Calculations with PBE+D3(BJ) in CP2K give the mean nearest-neighbour distance, maximum zone-centre phonon frequency without LO shift and minimum optical phonon frequency of the 9 crystals of space group P3m1 that contain sulfur shown in the table.

| crystal | mean nearest-neighbour distance (Å) | max. phonon at Γ, no LO shift (cm⁻¹) | min. optical phonon at Γ (cm⁻¹) |
|---|---|---|---|
| Hg2TeS | 2.637 | 234.4 | 10 |
| CdPbS2 | 2.628 | 269.7 | 14 |
| Cd2TeS | 2.615 | 256.9 | 27 |
| Hg2SeS | 2.608 | 265.0 | 12 |
| Cd2HgSeS2 | 2.574 | 283.2 | 24 |
| CdHgS2 | 2.559 | 286.5 | 27 |
| Ge2SeS3 | 2.452 | 388.5 | 32 |
| Zn2TeS | 2.414 | 298.9 | 46 |
| In2CS | 2.290 | 522.3 | 63 |

At one end of the mean nearest-neighbour distance range stands Hg2TeS with 2.637 Å. At the other end stands In2CS with 2.290 Å. A larger mean nearest-neighbour distance mostly goes with a lower maximum zone-centre phonon frequency without LO shift in this table. An exception: CdPbS2 has a larger mean nearest-neighbour distance than Cd2TeS (2.628 Å and 2.615 Å), but the maximum zone-centre phonon frequency without LO shift of CdPbS2, 269.7 cm⁻¹, is higher than that of Cd2TeS, 256.9 cm⁻¹.